## Computed values of formation energies for crystals that contain sulfur

The following values of formation energies were obtained from rev-vdW-DF2 calculations in Quantum ESPRESSO for 19 crystals that contain sulfur. The mean atomic mass follows from the chemical formula alone and is not a result of the calculations.

```
crystal             mean atomic mass (u)  formation energy (eV/atom)
TiNbS4 (P-6m2)                        45                     -1.2716
TaNbS4 (C2/m)                         67                     -1.2119
HfSnS4 (C2/m)                         71                     -1.0497
ZrSnS4 (C2/m)                         56                     -1.0372
Hf2PtSn2S10 (P3m1)                    74                     -0.9855
ScGe2SbS5 (P3m1)                      52                     -0.7997
GaInS2 (P-6m2)                        62                     -0.6453
Zn8SeS7 (Fmm2)                        52                     -0.5025
ZnPb5Se2S4 (Amm2)                    116                     -0.4878
Cd4TeSeS2 (P4mm)                      90                     -0.4640
SnPS3 (R-3)                           49                     -0.4255
PtSnSe2S2 (P2_1/m)                    89                     -0.4222
Ge4Se3S (P-1)                         70                     -0.2869
ReSeS (P-3m1)                         99                     -0.2639
Hg3SnS4 (P4/mmm)                     106                     -0.2376
HgS (P3_221)                         116                     -0.2275
Ge4TeSe2S (Cm)                        76                     -0.2236
Ge2Pb2Se7S (Cm)                       95                     -0.1873
ReWTe3S (P3m1)                       131                     -0.0103
```

The formation energy ranges from -1.2716 eV/atom for TiNbS4 to -0.0103 eV/atom for ReWTe3S. On the whole, a higher mean atomic mass goes together with a higher formation energy in this table. The tendency does not hold for every pair. For HfSnS4, the mean atomic mass is higher than for SnPS3 (71 u and 49 u), but the formation energy is lower (-1.0497 eV/atom and -0.4255 eV/atom). Among the crystals listed, 3 contain tellurium. Their mean formation energy is -0.2326 eV/atom, compared with -0.6276 eV/atom for the rest.